We ran r2SCAN calculations in VASP 6.6.1 for 7 crystals that contain tellurium and report their Poisson's ratio, bulk modulus and effective electron mass in the following table.

| crystal | Poisson's ratio | bulk modulus (GPa) | electron mass (mₑ) |
|---|---|---|---|
| BeTeO4 (I-4) | 0.1968 | 23.71 | 0.65 |
| Ga2TeS2 (I4_1md) | 0.2004 | 30.31 | 0.43 |
| BeTe (wurtzite) | 0.2129 | 59.48 | 0.35 |
| Mg3CdTe4 (P-43m) | 0.3396 | 38.40 | 0.19 |
| MgCd2Te3 (I-4m2) | 0.3416 | 39.44 | 0.13 |
| Mg2TeS (Cm) | 0.3422 | 45.56 | 0.29 |
| Cd4Te2SeS (Pm) | 0.3555 | 46.43 | 0.10 |

The effective electron mass ranges from 0.10 mₑ for Cd4Te2SeS to 0.65 mₑ for BeTeO4. As a rule, the effective electron mass tends to be smaller where the Poisson's ratio is higher. An example that does not fit is Mg2TeS, whose Poisson's ratio (0.3422) is higher than that of Mg3CdTe4 (0.3396), although its effective electron mass (0.29 mₑ) is larger than that of Mg3CdTe4 (0.19 mₑ). Averaged over the 3 crystals that contain cadmium, the effective electron mass is 0.14 mₑ. For the rest it is 0.43 mₑ.